## Crystals that contain indium: elastic constant C11, transverse speed of sound and elastic constant C44

We calculated the elastic constant C11, transverse speed of sound and elastic constant C44 of 12 crystals that contain indium with PET-OMat-S, using UPET 0.3.1. The results are listed below.

\begin{tabular}{lrrrr}
\hline
crystal & structure & C11 (GPa) & transverse speed of sound (km/s) & C44 (GPa) \\
\hline
InBiTe2 & R-3m & 45 & 1.43 & 24.64 \\
Li4InH4 & I4/m & 55 & 3.05 & 36.87 \\
Al2In4Sb3N3 & P3m1 & 63 & 1.44 & 11.61 \\
AlIn2Sb3 & I-4m2 & 71 & 2.01 & 27.58 \\
In2CdSnP4 & I-42m & 85 & 2.60 & 42.22 \\
GaInAs2 & P3m1 & 88 & 2.35 & 24.56 \\
CuInS2 & P-4m2 & 111 & 2.34 & 34.89 \\
ZnIn3Pt2 & R3m & 112 & 1.21 & 12.18 \\
MgIn3Pt2 & R3m & 112 & 1.45 & 19.16 \\
In2Ir & antifluorite & 126 & 1.33 & 18.61 \\
AlInP2 & P-4m2 & 130 & 3.23 & 49.04 \\
InBiN2 & R-3m & 229 & 2.45 & 56.58 \\
\hline
\end{tabular}

Of all entries, InBiN2 has the highest elastic constant C11 (229 GPa) and InBiTe2 the lowest elastic constant C11 (45 GPa). Knowing the elastic constant C11 of a crystal in this table tells little about its elastic constant C44. CuInS2 and ZnIn3Pt2 have nearly the same elastic constant C11, 111 GPa and 112 GPa, but clearly different elastic constants C44: 34.89 GPa and 12.18 GPa.